### Crystals of space group Amm2 that contain silicon: calculated density and volume per atom

Here we look at 9 crystals of space group Amm2 that contain silicon. Their density and volume per atom, as listed below, are results of calculations with PET-OMat-S, performed in UPET. The mean atomic mass given in the table is not a result of the calculations. It follows directly from the chemical formula.

```
crystal     density (g/cm³)  volume per atom (Å³)  mean atomic mass (u)
Si6GeSn                3.33                  22.4                 44.98
CaZrSi2                3.86                  20.2                 46.87
La2CuPdSi4             5.96                  19.5                 70.02
Ta3Nb3Si4              9.70                  16.0                 93.39
HfVSi4                 6.41                  14.8                 56.96
CoPt5Si2Ge            14.61                  14.7                129.24
NiPt5Si3              14.30                  14.4                124.26
HfCoSi4                6.82                  14.2                 58.29
Ni2Pt4Si3             13.31                  13.6                109.11
```

There is a general tendency for the volume per atom to be smaller where the density is higher. Not every crystal fits this picture. For CoPt5Si2Ge the density is 14.61 g/cm³, which is higher than the 6.82 g/cm³ of HfCoSi4, but for HfCoSi4 the volume per atom is 14.2 Å³, and that of CoPt5Si2Ge, 14.7 Å³, is larger.

At first sight it may seem surprising that CoPt5Si2Ge is the denser of the two, since it has the larger volume per atom. The explanation lies in the mean atomic mass, which is 129.24 u for CoPt5Si2Ge and 58.29 u for HfCoSi4. Because density is mean atomic mass over volume per atom, this difference in mass decides the comparison. If we separate the 3 crystals that contain platinum from the rest, we find an average volume per atom of 14.2 Å³ for this group and 17.9 Å³ for the remaining crystals. The volume per atom ranges from 13.6 Å³ for Ni2Pt4Si3 to 22.4 Å³ for Si6GeSn.